Table of minimum direct gap, mean nearest-neighbour distance, energy above the bulk and layer spacing for sheets that contain gallium

Below are the minimum direct gap, mean nearest-neighbour distance, energy above the bulk and layer spacing of 11 sheets that contain gallium. They were calculated, not measured. The method was PBE+D3(BJ), and the program was VASP.

| crystal | minimum direct gap (eV) | mean nearest-neighbour distance (Å) | energy above the bulk (J/m²) | layer spacing (Å) |
|---|---|---|---|---|
| Ga2BiSbTe6 | 0.4 | 2.7030 | 0.362 | 10.90 |
| Ga2Sb4Te3Se6 | 0.4 | 2.7068 | 0.451 | 9.66 |
| Al2GaInSe6 | 0.6 | 2.4396 | 0.452 | 8.68 |
| GaIn5Te3Se3 | 1.0 | 2.6536 | 0.311 | 8.51 |
| GaIn5Te2Se4 | 0.9 | 2.6648 | 0.323 | 8.39 |
| Ga2In2TeS3 | 1.0 | 2.4596 | 0.268 | 8.33 |
| Ga2InSe2S | 1.5 | 2.4430 | 0.300 | 8.05 |
| GaBiCS | 0.3 | 2.1389 | 0.375 | 8.02 |
| GaTeCl | 2.3 | 2.3507 | 0.268 | 7.21 |
| Ta2GaBiSe8 | 0.8 | 2.4920 | 0.379 | 5.96 |
| AlGaCl6 | 3.9 | 2.3391 | 0.190 | 5.92 |

Crystals with a larger minimum direct gap mostly have a lower energy above the bulk. Compare Al2GaInSe6 with GaBiCS. Al2GaInSe6 has the larger minimum direct gap of the two, 0.6 eV against 0.3 eV. Its energy above the bulk is still higher, 0.452 J/m² against 0.375 J/m². This pair is an exception. The tendency also fails for Ta2GaBiSe8 relative to Ga2BiSbTe6. Here Ta2GaBiSe8 is the crystal with the larger minimum direct gap, 0.8 eV as opposed to 0.4 eV. Its energy above the bulk, however, is higher than that of Ga2BiSbTe6, with 0.379 J/m² as opposed to 0.362 J/m². Al2GaInSe6 has the highest energy above the bulk of the table, 0.452 J/m². AlGaCl6 has the lowest, 0.190 J/m².